# Computed elastic constant C44 and Young's modulus for crystals of three elements

We collect here the elastic constant C44 and Young's modulus of 12 crystals of three elements. SevenNet-l3i5 calculations in SevenNet provide every value.

```
crystal                    C44 (GPa)  Young's modulus (GPa)
LiGaS2 (P3m1)                   4.59                   15.7
GaCu2Bi (P-6m2)                22.65                   31.9
Ga3In2Sb5 (R3m)                13.02                   38.5
Fe2NiSn (F-43m)                45.10                   51.0
TiBiO3 (R3m)                   41.83                  100.8
SrScIr4 (F-43m)                63.85                  126.0
Al2Co3Ni3 (P-6m2)              55.08                  145.5
NiIrGe (P6_3/mmc)              44.19                  158.3
Mn2FeSi (Heusler)             162.29                  209.6
BaGeO3 (cubic perovskite)     131.37                  243.6
WMoO6 (P4/mmm)                 57.14                  280.6
GaAlN2 (P4/mmm)               205.41                  314.2
```

As a rule, the crystals with the higher Young's modulus also show the higher elastic constant C44. NiIrGe and SrScIr4 run against this trend: NiIrGe has the higher Young's modulus (158.3 GPa against 126.0 GPa), yet its elastic constant C44 is lower, 44.19 GPa against 63.85 GPa.